## Density of states near the Fermi level and work function of films with (111) faces

The table below lists the density of states near the Fermi level and work function of 17 films with (111) faces, all calculated with PBE in GPAW.

<table>
<tr><th>crystal</th><th>crystal structure</th><th>film</th><th>DOS within 0.2 eV of the Fermi level (states/eV per atom)</th><th>work function (eV)</th></tr>
<tr><td>Zr(111)</td><td>fcc</td><td>5.1 Å</td><td>1.94</td><td>4.11</td></tr>
<tr><td>Ti2Mo(111)</td><td>–</td><td>14 Å, Mo at the surface</td><td>1.57</td><td>4.79</td></tr>
<tr><td>Zr9AlCd2(111)</td><td>–</td><td>8 Å, Cd at the surface</td><td>1.46</td><td>4.03</td></tr>
<tr><td>CoRh(111)</td><td>–</td><td>8 Å, Rh at the surface</td><td>1.43</td><td>5.13</td></tr>
<tr><td>La3In(111)</td><td>Cu3Au type</td><td>14.7 Å</td><td>1.35</td><td>3.03</td></tr>
<tr><td>Nb(111)</td><td>–</td><td>10 Å, Nb at the surface</td><td>1.34</td><td>3.82</td></tr>
<tr><td>Co(111)</td><td>Fd-3m</td><td>9.4 Å</td><td>1.19</td><td>5.00</td></tr>
<tr><td>Fe(111)</td><td>bcc</td><td>6.5 Å</td><td>1.14</td><td>3.95</td></tr>
<tr><td>ZrIr3(111)</td><td>Cu3Au type</td><td>11.5 Å</td><td>1.03</td><td>4.74</td></tr>
<tr><td>Ni2Cu3(111)</td><td>–</td><td>10 Å, Ni at the surface</td><td>1.02</td><td>5.15</td></tr>
<tr><td>W(111)</td><td>bcc</td><td>6.4 Å</td><td>0.93</td><td>4.08</td></tr>
<tr><td>Fe3Ge(111)</td><td>Cu3Au type</td><td>8.4 Å</td><td>0.67</td><td>4.62</td></tr>
<tr><td>Al(111)</td><td>fcc</td><td>9.3 Å</td><td>0.49</td><td>4.03</td></tr>
<tr><td>LiAl3(111)</td><td>Cu3Au type</td><td>11.6 Å</td><td>0.42</td><td>3.98</td></tr>
<tr><td>TiBe3B2(111)</td><td>–</td><td>11 Å, Ti at the surface</td><td>0.40</td><td>3.83</td></tr>
<tr><td>LiCd(111)</td><td>Fd-3m</td><td>11.6 Å</td><td>0.40</td><td>3.04</td></tr>
<tr><td>Ir2P(111)</td><td>–</td><td>10 Å, Ir at the surface</td><td>0.34</td><td>4.95</td></tr>
</table>

The largest work function in the table belongs to Ni2Cu3(111) (5.15 eV). The smallest work function belongs to La3In(111) (3.03 eV). There is no obvious link between work function and density of states near the Fermi level among these crystals.